Here you'll find 10 crystals of space group R-3m. For each, the minimum optical phonon frequency and elastic constant C33 were calculated with PBE in the unnamed code.

\begin{tabular}{lrr}
\hline
crystal & min. optical phonon at Γ (cm⁻¹) & C33 (GPa) \\
\hline
LiAlO2 & 230.8 & 251.65 \\
Sc4AlN5 & 121.3 & 445.80 \\
Ti6NbN7 & 100.2 & 485.36 \\
Y2ScAlN4 & 99.2 & 379.94 \\
Y2ScInN4 & 87.4 & 323.51 \\
LiAg3O2 & 66.3 & 85.10 \\
Y2ScGaN4 & 65.3 & 343.88 \\
CaAg4Bi2 & 34.4 & 60.25 \\
TiSn3S8 & -64.1 & 81.81 \\
RbKCu2O3 & -137.4 & 21.11 \\
\hline
\end{tabular}

On the whole, a higher elastic constant C33 goes along with a higher minimum optical phonon frequency in this table. Not every pair fits. The elastic constant C33 of Y2ScAlN4 is higher than that of LiAlO2 (379.94 GPa against 251.65 GPa), and still the minimum optical phonon frequency of Y2ScAlN4 is lower (99.2 cm⁻¹ against 230.8 cm⁻¹). The mean minimum optical phonon frequency is 150.4 cm⁻¹ across the 3 crystals that contain aluminium, compared with 21.7 cm⁻¹ across the others. Imaginary phonon frequencies are written as negative values below. Their presence means this form of the structure isn't stable.